The table below lists the maximum zone-centre phonon frequency without LO shift, mean nearest-neighbour distance, density and minimum optical phonon frequency of 8 crystals that contain carbon, all calculated with Tersoff in LAMMPS 22 Jul 2025.

```
crystal  structure  max. phonon at Γ, no LO shift (cm⁻¹)  mean nearest-neighbour distance (Å)  density (g/cm³)  min. optical phonon at Γ (cm⁻¹)
SiC           Pnnm                                  1521                               1.7080              3.2                           323.37
Si3C         P-4m2                                   870                               2.0293              2.8                           332.38
SiC2         P-3m1                                  2277                               1.6512              3.1                           269.96
SiC2          P3m1                                  1343                               1.7231              3.2                           280.42
Si9C           R3m                                  1117                               2.2092              2.4                            92.84
Si9C          Imm2                                   820                               2.1630              2.5                           131.79
Si5C3        P-43m                                  1686                               1.9851              2.9                           409.99
Si3C           R3m                                   881                               2.0038              2.8                           235.48
```

Crystals with a larger mean nearest-neighbour distance tend to have a lower density, though there are exceptions. Exceptions exist. Take SiC2 (P3m1): its mean nearest-neighbour distance, 1.7231 Å, is larger than that of SiC2 (P-3m1), 1.6512 Å. Yet its density, 3.2 g/cm³, is higher than that of SiC2 (P-3m1), 3.1 g/cm³.